### Numerical results for crystals that contain rubidium: elastic constant C12, Poisson's ratio, Young's modulus and elastic constant C11

For 9 crystals that contain rubidium, the elastic constant C12, Poisson's ratio, Young's modulus and elastic constant C11 were calculated with PET-OMAD-S, using UPET, and are listed below.

```
crystal  structure  C12 (GPa)  Poisson's ratio  Young's modulus (GPa)  C11 (GPa)
RbInSe2       R-3m         31             0.30                   46.0         61
RbScS2        R-3m         26             0.24                   79.2         93
RbYS2         R-3m         24             0.25                   67.8         86
RbLuSe2       R-3m         19             0.23                   61.4         66
Rb2HgO2     I4/mmm         17             0.30                   32.2         35
RbLuTe2       R-3m         16             0.27                   38.5         46
Rb2SnI6      Fm-3m         10             0.29                   14.7         17
RbMgBi      P4/nmm          9             0.24                   27.7         38
RbCl     rock salt          6             0.28                   21.5         38
```

In the table, the Young's modulus of RbScS2 (79.2 GPa) is the highest, and that of Rb2SnI6 (14.7 GPa) the lowest. In most cases, a higher Young's modulus goes with a higher elastic constant C11. Compared with RbCl, Rb2HgO2 has a higher Young's modulus (32.2 GPa against 21.5 GPa) but an elastic constant C11 that is lower (35 GPa against 38 GPa). This pair runs against the tendency.